Net spin moment per atom and density of states near the Fermi level across films with (001) faces

For 6 films with (001) faces, the net spin moment per atom and density of states near the Fermi level were calculated with PBE, using FLEUR MaX-R8.1. The results are collected in the table that follows. The geometries were not optimised in these calculations but taken from an earlier relaxation with PBEsol.

```
crystal        crystal structure                     film  net moment per atom (μB)  DOS within 0.2 eV of the Fermi level (states/eV per atom)
MnAlGe(001)                    –  12 Å, Al at the surface                       0.7                                                        0.5
MnAu2(001)                I4/mmm                   13.0 Å                       1.4                                                        0.5
TiWMoSi6(001)                  –  10 Å, Ti at the surface                       0.0                                                        0.6
CoCu2(001)                I4/mmm                   22.0 Å                       0.5                                                        0.8
Fe(001)                      bcc                   10.1 Å                       2.4                                                        1.2
Ni(001)                      fcc                   12.1 Å                       0.7                                                        1.6
```

No consistent connection between density of states near the Fermi level and net spin moment per atom can be read from these values.